The mean nearest-neighbour distance and effective electron mass of 7 crystals that contain scandium are listed in the table below. All values were calculated with LDA in VASP 6.6.1.

| crystal | structure | mean nearest-neighbour distance (Å) | electron mass (mₑ) |
|---|---|---|---|
| LuSc2AlO6 | R3 | 1.965 | 3.4 |
| LaScO3 | C2/m | 2.093 | 1.3 |
| ScGaO3 | R32 | 1.978 | 0.5 |
| ScGaIn2O6 | R3 | 2.024 | 0.3 |
| YScInN3 | C2/m | 2.236 | 0.3 |
| YSc2InN4 | I4/mmm | 2.286 | 0.3 |
| YSc2InN4 | P4/mmm | 2.254 | 0.2 |

The largest mean nearest-neighbour distance in the table is found for YSc2InN4 (I4/mmm) (2.286 Å), and the smallest mean nearest-neighbour distance for LuSc2AlO6 (1.965 Å). Across the table, a larger effective electron mass mostly coincides with a smaller mean nearest-neighbour distance. The tendency does not hold for LaScO3 and ScGaO3. With an effective electron mass of 1.3 mₑ, LaScO3 exceeds ScGaO3 (0.5 mₑ), but its mean nearest-neighbour distance, 2.093 Å, is larger than that of ScGaO3, 1.978 Å.